This table holds calculated electronic permittivity and density for 11 crystals that contain nitrogen, obtained with PBE in the unnamed plane-wave code.

```
crystal             electronic relative permittivity  density (g/cm³)
Zn2SiGeN4 (P2_1)                                5.39              5.1
Si3Ge3N8 (P-6)                                  4.73              4.2
Al5BN6 (P31m)                                   4.69              3.3
NaNO3 (R-3c)                                    2.20              2.1
ZnSiN2 (Pna2_1)                                 5.19              4.8
Sc3GaInN5 (Cm)                                  9.80              5.6
ZnAl6SiN8 (Pm)                                  4.74              3.6
BaSrCa2N2Cl2 (R3m)                              4.92              3.8
Al2GaBN4 (Pm)                                   5.18              4.1
YScGa2N4 (Cm)                                   9.72              5.8
ScAlGa4N6 (Cm)                                  5.94              5.0
```

On the whole, the electronic permittivity rose with the density, though not in every case. A counterexample was Si3Ge3N8 compared with BaSrCa2N2Cl2. Its density of 4.2 g/cm³ exceeded the 3.8 g/cm³ of BaSrCa2N2Cl2, but its electronic permittivity of 4.73 was lower than the 4.92 of BaSrCa2N2Cl2. The lowest density in the table belonged to NaNO3 (2.1 g/cm³), the highest to YScGa2N4 (5.8 g/cm³).